**Maximum gap near the Fermi level and maximum atomic spin moment of point defects in crystals that contain aluminium**

For each of 8 point defects in crystals that contain aluminium, we calculated the maximum gap near the Fermi level and maximum atomic spin moment with HSE06+D3(BJ), using VASP. Before these calculations, all structures were relaxed with a different method, PBEsol.

| crystal | crystal structure | defect | max. gap near the Fermi level (eV) | max. spin moment of an atom (μB) |
|---|---|---|---|---|
| Al3GaO6 | R3 | Pb-doped, cell of 40 atoms | 2.515 | 0.31 |
| ZnAl4CdO8 | Cm | Al vacancy (site 2 of 4), cell of 27 atoms | 2.335 | 0.48 |
| Al2PN | Cm | 5.56% Zn | 2.254 | 0.15 |
| AlAgO2 | P6_3/mmc | Cd-doped, cell of 32 atoms | 2.150 | 0.13 |
| Al2AsP | R3m | Al vacancy (next to 1 As and 3 P), cell of 27 atoms | 1.360 | 0.27 |
| AlSb | zinc blende | Al-on-Sb antisite, cell of 32 atoms | 0.987 | 0.12 |
| GaAlAs2 | R3m | Al vacancy, cell of 27 atoms | 0.980 | 0.22 |
| AlCuTe2 | P3m1 | 5.56% Cl | 0.536 | 0.06 |

There is a general trend for the maximum gap near the Fermi level and the maximum atomic spin moment to rise together, although it does not hold for every crystal. The trend has exceptions. Al2PN with 5.56% Zn has a larger maximum gap near the Fermi level than the Al vacancy in Al2AsP (2.254 eV against 1.360 eV), yet its maximum atomic spin moment, 0.15 μB, is smaller than that of the Al vacancy in Al2AsP, 0.27 μB. The same kind of exception appears for Cd-doped AlAgO2 and the Al vacancy in GaAlAs2. With 2.150 eV, Cd-doped AlAgO2 has a larger maximum gap near the Fermi level than the Al vacancy in GaAlAs2, which has 0.980 eV. Even so, the maximum atomic spin moment of Cd-doped AlAgO2 (0.13 μB) is smaller than that of the Al vacancy in GaAlAs2 (0.22 μB). The 3 crystals that contain oxygen have a mean maximum atomic spin moment of 0.31 μB, compared with 0.16 μB for the rest.